The table below lists the mean nearest-neighbour distance, density and formation energy of 10 crystals of space group R-3m, all calculated with MACE-MPA-0 in MACE 0.3.16.

```
crystal      mean nearest-neighbour distance (Å)  density (g/cm³)  formation energy (eV/atom)
Pt4B                                        2.26             18.3                      -0.162
Hf2Ta3C5                                    2.25             13.7                      -0.848
TaNiSi4                                     2.36              6.7                      -0.223
Zr2HfTi2O10                                 2.12              6.5                      -3.273
TiNbC2                                      2.20              6.3                      -0.741
Y2SeC                                       2.65              5.5                      -1.210
CoNi3Si8                                    2.33              4.8                      -0.399
Cs4ZrSnI12                                  3.21              4.3                      -1.267
Al2FeB6                                     1.91              3.9                       0.003
Al6As2C3                                    2.11              3.5                      -0.090
```

The density ranges from 3.5 g/cm³ for Al6As2C3 up to 18.3 g/cm³ for Pt4B. The formation energy and the density do not seem to follow each other here in any clear way.